For 15 films with (11-20) faces, the ionisation energy, mean nearest-neighbour distance and electron affinity were calculated with PBEsol using VASP and are given below.

```
crystal,crystal structure,film,ionisation energy (eV),mean nearest-neighbour distance (Å),electron affinity (eV)
CdGeN2(11-20),P3m1,9.9 Å,4.992,1.9097,4.9
InBP2(11-20),R3m,5.4 Å,4.293,2.0720,4.1
AlGa2P3(11-20),P3m1,7.7 Å,5.502,2.3316,4.3
Gd2SeO2(11-20),P-3m1,7.7 Å,4.263,2.3380,2.7
GaBSb2(11-20),R3m,8.0 Å,4.671,2.3517,4.4
ZnHgSeS(11-20),R3m,8.1 Å,5.708,2.3650,4.5
GaTlAsP(11-20),R3m,8.3 Å,5.023,2.4204,4.2
GaInAsP(11-20),P3m1,8.1 Å,5.232,2.4210,3.8
Al4GaSb2P3(11-20),R3m,8.1 Å,5.126,2.4335,4.3
Cd4HgS5(11-20),R3m,4.1 Å,5.842,2.4488,4.0
CdS(11-20),wurtzite,6.2 Å,6.087,2.4712,4.0
AlInAs2(11-20),R3m,4.2 Å,5.403,2.4758,3.7
AlGa4Sb2As3(11-20),R3m,6.2 Å,4.920,2.5085,4.8
ZnHgTeSe(11-20),P3m1,12.9 Å,5.270,2.5154,4.6
K4HgP2(11-20),R-3m,14.0 Å,2.799,2.8430,2.2
```

No clear link between the mean nearest-neighbour distance and the electron affinity is apparent in these data. Although the mean nearest-neighbour distance of Gd2SeO2(11-20) (2.3380 Å) is close to that of GaBSb2(11-20) (2.3517 Å), their electron affinity differs clearly: 2.7 eV against 4.4 eV.